The band gaps given here for 12 crystals that contain silicon are calculated values (HSE06@PBE, GPAW). Prior to these calculations, the crystal structures were relaxed with PBE+D3(BJ). The mean atomic mass is not a calculated result but follows directly from the chemical formula.

```
crystal	structure	band gap (eV)	mean atomic mass (u)
SiGe5P6	Cm	0.7	48.09
SiPBr	Ima2	1.6	46.32
SiSn3S8	C2/m	1.9	53.39
GeSiC2	R3m	2.0	31.18
Hg2SiO4	Fddd	2.9	70.47
SiC	P6_3mc	3.0	20.05
SiGe2Pb3Cl18	R32	3.1	59.71
Si2SeS3	Cm	3.3	38.55
SiSnPb2Cl12	C2	3.5	61.66
SiS2	Ibam	3.7	30.74
SiPbCl6	C2	4.6	56.00
SiO2	I4/mcm	6.6	20.03
```

The largest band gap in the table is found for SiO2, with 6.6 eV. The smallest band gap is that of SiGe5P6, with 0.7 eV. The data give no indication of a systematic dependence of the mean atomic mass on the band gap. The 3 crystals that contain germanium have a mean band gap of 1.9 eV, compared with 3.5 eV for the others.